I used UPET 0.3.1 with PET-OMat-S to calculate the Young's modulus, elastic constant C13 and volume per atom of 16 crystals that contain antimony, and the table lists the results. The mean atomic mass follows directly from the formula and does not depend on the calculations.

| crystal | structure | Young's modulus (GPa) | mean atomic mass (u) | C13 (GPa) | volume per atom (Å³) |
|---|---|---|---|---|---|
| Cs3SbAsCl9 | P3m1 | 13.60 | 65.3 | 6.15 | 34.45 |
| KIn2SbC | P4mm | 25.61 | 80.5 | 11.44 | 28.69 |
| Cu2SbBr | R-3m | 49.70 | 82.2 | 37.39 | 19.87 |
| CuAuSb2 | P-3m1 | 51.27 | 126.0 | 56.73 | 22.07 |
| Mg6Sb3As | R-3m | 54.05 | 58.6 | 21.67 | 28.16 |
| FeSbO3 | R3m | 60.67 | 45.1 | 21.53 | 13.79 |
| In2BSb2As | I-4m2 | 63.96 | 93.1 | 41.75 | 27.60 |
| Zn2Ni2SbAs | P4mm | 67.28 | 74.1 | 76.55 | 15.25 |
| GaAlSb2 | R3m | 72.51 | 85.1 | 23.31 | 30.13 |
| Fe2Pt2SnSb | R3m | 73.73 | 123.7 | 96.29 | 19.58 |
| CrNiSb | P-62m | 78.93 | 77.5 | 70.64 | 16.29 |
| ZnFe2HgSb4 | P-3m1 | 82.58 | 108.1 | 48.05 | 20.82 |
| Ga4B3Sb7 | R3m | 84.73 | 83.1 | 33.27 | 24.73 |
| Ga2SbP | P-4m2 | 88.98 | 73.0 | 37.06 | 25.24 |
| LiLaSb2O7 | I-4m2 | 114.97 | 45.6 | 45.86 | 14.16 |
| Mn3Ga2Co6Sb | P-3m1 | 236.37 | 65.0 | 99.77 | 12.26 |

Mn3Ga2Co6Sb has the highest elastic constant C13 in the table, at 99.77 GPa, while Cs3SbAsCl9 has the lowest, at 6.15 GPa. The table shows a general trend of lower elastic constants C13 in crystals with larger volumes per atom. Compared with FeSbO3, CuAuSb2 has a larger volume per atom, 22.07 Å³ against 13.79 Å³. Its elastic constant C13, however, is higher: 56.73 GPa for CuAuSb2 and 21.53 GPa for FeSbO3. With a volume per atom of 19.87 Å³, Cu2SbBr is close to Fe2Pt2SnSb at 19.58 Å³. Their elastic constants C13, 37.39 GPa and 96.29 GPa, are clearly different.